I computed the change in volume per atom, density of states near the Fermi level and distance to the site's neighbours of 13 point defects in crystals that contain aluminium at the r2SCAN level with the unnamed code, and the table below summarizes the values.

| crystal | crystal structure | defect | change in volume (%) | DOS within 0.4 eV of the Fermi level (states/eV per atom) | mean distance to neighbours (Å) |
|---|---|---|---|---|---|
| AlGaPN | Pmm2 | Si-doped, cell of 32 atoms | −0.6 | 0.06 | 2.0125 |
| AlGaW2B2 | Amm2 | Zn-doped, cell of 30 atoms | 0.0 | 0.19 | 2.3060 |
| Al5Mo | R-3c | Cr-doped, cell of 48 atoms | −0.6 | 0.24 | 2.7378 |
| Al4Ni3 | C2/m | 8.33% Pd | 1.5 | 0.25 | 2.6856 |
| TiNbAl6 | Cmmm | 4.17% Sn | 1.2 | 0.28 | 2.8865 |
| ThAl8Pd4 | I4/mmm | Ag-doped, cell of 26 atoms | 0.9 | 0.31 | 2.7309 |
| MnAlGe | P4/nmm | Sb-doped, cell of 24 atoms | 3.4 | 0.35 | 2.7573 |
| Al5Ni3 | C2/m | Ga-doped, cell of 32 atoms | 0.0 | 0.38 | 2.6448 |
| La2Al2I | P6_3/mmc | 12.5% S | −1.6 | 0.41 | 3.1990 |
| AlNi | R-3m | Li-doped, cell of 32 atoms | 0.9 | 0.45 | 2.6321 |
| MnAl2Si | P6_3/mmc | Zn-doped, cell of 32 atoms | 0.0 | 0.48 | 2.6494 |
| AlRu | CsCl type | In-doped, cell of 32 atoms | 1.8 | 0.62 | 2.7529 |
| Ti3AlC | Pm-3m | Ta-doped, cell of 40 atoms | 0.3 | 0.66 | 2.1400 |

I could not identify a clear trend linking the densities of states near the Fermi level to the changes in volume per atom in this set. I obtain the highest density of states near the Fermi level for Ta-doped Ti3AlC, with 0.66 states/eV per atom, and the lowest for Si-doped AlGaPN, with 0.06 states/eV per atom.